This table lists the density and volume per atom of 8 crystals with the zinc-blende structure, calculated with optB86b-vdW in VASP. The mean atomic mass column comes straight from the chemical formula, not from the calculations.

| crystal | density (g/cm³) | mean atomic mass (u) | volume per atom (Å³) |
|---|---|---|---|
| BAs | 5.1 | 42.9 | 13.9 |
| HgSe | 7.8 | 139.8 | 29.9 |
| BeTe | 5.0 | 68.3 | 22.6 |
| HgTe | 7.6 | 164.1 | 35.7 |
| GaSb | 5.4 | 95.7 | 29.3 |
| GaAs | 5.2 | 72.3 | 23.2 |
| HgS | 7.3 | 116.3 | 26.3 |
| GaF | 3.3 | 44.4 | 22.1 |

- The volume per atom and the mean atomic mass mostly move together, so a larger volume per atom usually means a higher mean atomic mass.
- Compare GaSb with HgS. Although the volume per atom of GaSb is larger (29.3 Å³ against 26.3 Å³), its mean atomic mass is lower, at 95.7 u against 116.3 u.
- The largest volume per atom in the table belongs to HgTe, at 35.7 Å³, and the smallest volume per atom belongs to BAs, at 13.9 Å³.
- On average, the volume per atom is 30.6 Å³ for the 3 crystals that contain mercury and 22.2 Å³ for the rest.
- The series HgS 26.3 Å³, HgSe 29.9 Å³, HgTe 35.7 Å³ swaps one element for the next one down its group, and each time the volume per atom goes up.